## Computed values of density and mean nearest-neighbour distance, crystals that contain tin

This table holds the calculated density and mean nearest-neighbour distance of 8 crystals that contain tin. The calculations were done in VASP at the rVV10 level. The mean atomic mass is taken from the formula of each crystal rather than from the calculations.

| crystal | structure | density (g/cm³) | mean nearest-neighbour distance (Å) | mean atomic mass (u) |
|---|---|---|---|---|
| Si3SnO8 | Cmmm | 4.968 | 1.83 | 27.6 |
| MgSn3O4 | Amm2 | 5.002 | 2.13 | 55.6 |
| CdAu2SnO4 | P4mm | 8.753 | 2.22 | 86.1 |
| MoSnSeS3 | P3m1 | 4.906 | 2.56 | 65.0 |
| Hf3SnS8 | P-3m1 | 5.474 | 2.58 | 75.9 |
| HgSnS2 | Pm | 6.707 | 2.84 | 95.9 |
| SnTe | Pnma | 5.965 | 3.02 | 123.2 |
| Sn2Te3Se | P3m1 | 6.121 | 3.07 | 116.5 |

In most cases, the crystal with the higher mean atomic mass also has the larger mean nearest-neighbour distance. An exception: CdAu2SnO4 has a mean atomic mass of 86.1 u and MoSnSeS3 one of 65.0 u, so the mean atomic mass of CdAu2SnO4 is higher. Even so, the mean nearest-neighbour distance of CdAu2SnO4 (2.22 Å) is smaller than that of MoSnSeS3 (2.56 Å).